What follows is a table of degree of spin polarisation near the Fermi level and volume per atom for 6 crystals of two elements, computed with PBEsol in ABINIT 10.8.3.

\begin{tabular}{lrrr}
\hline
crystal & structure & degree of spin polarisation (\%) & volume per atom (Å³) \\
\hline
MnGa4 & Im-3m & 45.06 & 16.78 \\
FePd & P4/mmm & 57.37 & 13.17 \\
GaFe3 & Fm-3m & 39.53 & 11.37 \\
FeCo & CsCl type & 56.50 & 11.01 \\
Fe3Si & Fm-3m & 7.01 & 10.56 \\
MnN & wurtzite & 39.16 & 9.50 \\
\hline
\end{tabular}

The volume per atom is largest for MnGa4 (16.78 Å³) and smallest for MnN (9.50 Å³). As a rough guide, the crystals whose degree of spin polarisation near the Fermi level is higher are mostly also the ones whose volume per atom is larger. An example that does not fit is FePd, whose degree of spin polarisation near the Fermi level of 57.37 % is higher than the 45.06 % of MnGa4, while its volume per atom, at 13.17 Å³, is smaller than the 16.78 Å³ of MnGa4.